**Heat capacity at 300 K, entropy at 298 K and mean nearest-neighbour distance of crystals of three elements**

Calculated values of the heat capacity at 300 K, entropy at 298 K and mean nearest-neighbour distance follow for 9 crystals of three elements. The method is PBEsol, and the program is Quantum ESPRESSO.

```
crystal,structure,isobaric heat capacity at 300 K (J/(K·mol of atoms)),entropy at 298 K (J/(K·mol of atoms)),mean nearest-neighbour distance (Å)
MgTi3B8,P6/mmm,14.90,10,1.95
Si3GeO8,Cmmm,15.03,10,1.78
ZrHf2B6,R-3m,16.10,13,2.04
TaSi2C3,I-4m2,16.51,16,1.93
HfGeO4,I4_1md,18.79,19,1.92
NaIO4,I4_1/a,20.64,25,1.92
AlCuIr2,P4/mmm,23.78,31,2.57
NaLiSe,half-Heusler,24.10,33,2.78
Ba2PI,R-3m,24.84,47,3.29
```

In most cases, a crystal whose mean nearest-neighbour distance is larger also has a higher entropy at 298 K. An exception: ZrHf2B6, with a larger mean nearest-neighbour distance than NaIO4 (2.04 Å against 1.92 Å), has an entropy at 298 K of 13 J/(K·mol of atoms), which is lower than the 25 J/(K·mol of atoms) of NaIO4. MgTi3B8 and HfGeO4 deviate too: the larger mean nearest-neighbour distance belongs to MgTi3B8 (1.95 Å, against 1.92 Å for HfGeO4), but so does the lower entropy at 298 K (10 J/(K·mol of atoms), against 19 J/(K·mol of atoms)). The mean nearest-neighbour distance is almost equal for MgTi3B8 and NaIO4, at 1.95 Å and 1.92 Å. Their entropy at 298 K differs clearly: 10 J/(K·mol of atoms) against 25 J/(K·mol of atoms).